We look at 15 crystals that contain cadmium in this table. The density and volume per atom were calculated with PBEsol, using the unnamed code. The column for mean atomic mass needs no calculation. The formula gives it directly. Keep in mind that these calculations do not show whether every crystal here can be made. Some of them exist only on paper.

```
crystal               mean atomic mass (u)  density (g/cm³)  volume per atom (Å³)
Cd2SiSnO6 (Fm-3m)                    46.76            7.173                10.826
MgCdCu2O4 (Pm)                       40.98            5.534                12.294
MgZn3Cd2O6 (R3)                      45.10            5.718                13.099
Cd3HgO4 (Pm-3m)                      75.23            9.447                13.223
MgIn4CdO8 (F-43m)                    51.71            6.427                13.362
CdHgO2 (P4/nmm)                      86.25           10.578                13.540
CdCu2SnO4 (P-31m)                    52.78            6.358                13.784
Ta2CdMo (Heusler)                   142.56           13.660                17.331
NbCd3 (Cu3Au type)                  107.53            9.431                18.934
Cd2Pt (antifluorite)                139.97           11.011                21.109
CdCu2SnTeS3 (Cm)                     72.75            5.333                22.652
CaCd2 (P6/mmm)                       88.30            5.898                24.861
ZnCd3Te2S2 (Cmm2)                    90.24            5.431                27.594
CdSn4Te5 (I4)                       122.53            6.737                30.202
GaCdSbTe (R3m)                      107.87            5.735                31.233
```

Compare the mean atomic mass with the volume per atom. On the whole, a higher mean atomic mass comes with a larger volume per atom. Compare Ta2CdMo with ZnCd3Te2S2. The mean atomic mass is 142.56 u for Ta2CdMo and 90.24 u for ZnCd3Te2S2. By the tendency, you would expect the opposite of what we find: the volume per atom of Ta2CdMo is smaller, 17.331 Å³ against 27.594 Å³.